Computed elastic constant C11, formation energy and elastic constant C13 of crystals of space group R3m

Using MACE and MACE-MPA-0, we determined the elastic constant C11, formation energy and elastic constant C13 of 13 crystals of space group R3m. The table summarizes these results.

```
crystal,C11 (GPa),formation energy (eV/atom),C13 (GPa)
Ge4TeS3,46.7,-0.160,10.62
ZnPbSeS,51.6,-0.526,22.03
GaIn4Sb5,71.9,-0.117,24.15
Ge4TeSe3,70.9,-0.183,25.26
CaPCN,50.9,-0.459,39.42
InBiSbAs,57.8,0.064,40.18
Ga2CdO4,203.7,-1.722,64.97
Mg3Zn4O7,203.1,-2.074,76.41
Si4SnC5,372.7,0.022,78.91
LuSc3AlN5,402.5,-1.753,87.40
Co3Cu2Pt3,356.3,0.003,122.45
CoNi2Ru2Si10,189.1,-0.369,142.43
ZrHf4PC4,445.2,-1.052,146.30
```

The data showed a general tendency for the elastic constant C13 to be higher where the elastic constant C11 was higher. The comparison of Si4SnC5 with CoNi2Ru2Si10 ran counter to this: an elastic constant C11 of 372.7 GPa against 189.1 GPa came with an elastic constant C13 of 78.91 GPa against 142.43 GPa, so the elastic constant C13 of Si4SnC5 was lower. The highest elastic constant C13 in the table was found for ZrHf4PC4, at 146.30 GPa, and the lowest for Ge4TeS3, at 10.62 GPa.